Table of lattice parameter a and density for crystals of the CsCl type

The table lists lattice parameter a and density for 14 crystals of the CsCl type, all calculated with PET-MAD-S 1.6 in UPET 0.3.1.

| crystal | a (Å) | density (g/cm³) |
|---|---|---|
| CsCl | 4.139 | 3.94 |
| BaZn | 4.069 | 4.99 |
| CaLi | 3.984 | 1.23 |
| YMg | 3.815 | 3.39 |
| PbS | 3.634 | 8.28 |
| GeSe | 3.476 | 5.99 |
| AgCl | 3.416 | 5.97 |
| AlCd | 3.399 | 5.90 |
| ScPt | 3.280 | 11.29 |
| HfCu | 3.220 | 12.04 |
| AlAg | 3.213 | 6.75 |
| GaPt | 3.095 | 14.83 |
| PtRu | 3.082 | 16.81 |
| AlNi | 2.863 | 6.06 |

A tendency showed between lattice parameter a and density: as one rose, the other mostly fell. HfCu and AlNi did not fit the tendency. HfCu had the larger lattice parameter a, 3.220 Å against 2.863 Å, and still the higher density, 12.04 g/cm³ against 6.06 g/cm³.